### Calculated minimum direct gap and volume per atom of crystals of space group P3m1

The table lists the minimum direct gap and volume per atom of 15 crystals of space group P3m1, calculated with r2SCAN+SOC in the unnamed code.

```
crystal      minimum direct gap (eV)  volume per atom (Å³)
Ga3AlN4                         2.80                 11.13
Si5SnC6                         2.95                 11.23
GeC                             3.51                 11.91
Ga3InN4                         1.07                 12.38
Sc3Ga5N8                        2.48                 12.51
ZrZnSeC                         0.92                 19.64
Si11Ge                          1.67                 20.35
Zn4SeS3                         2.10                 20.35
MgZrSeC                         1.37                 22.09
ZnCd2S3                         1.68                 23.36
BeCdHgSe3                       0.55                 24.85
ZnCd2Se3                        1.00                 26.73
Ca3SiSe                         1.10                 28.69
ZnCd2Te3                        0.90                 32.98
MgPb5Te3Se3                     0.98                 39.67
```

Where the volume per atom is larger, the minimum direct gap is usually smaller. The tendency does not hold for ZnCd2S3 and Ga3InN4. The volume per atom of ZnCd2S3 is larger, 23.36 Å³ against 12.38 Å³, but its minimum direct gap, 1.68 eV, is larger than that of Ga3InN4, 1.07 eV. At 39.67 Å³, the volume per atom of MgPb5Te3Se3 is the largest in the set. That of Ga3AlN4, 11.13 Å³, is the smallest. In the series ZnCd2S3 23.36 Å³, ZnCd2Se3 26.73 Å³, ZnCd2Te3 32.98 Å³, one element is replaced by the next one down its group, and the volume per atom rises at each step. Ga3InN4 and Sc3Ga5N8 have nearly the same volume per atom (12.38 Å³ and 12.51 Å³), but their minimum direct gap differs clearly: 1.07 eV against 2.48 eV.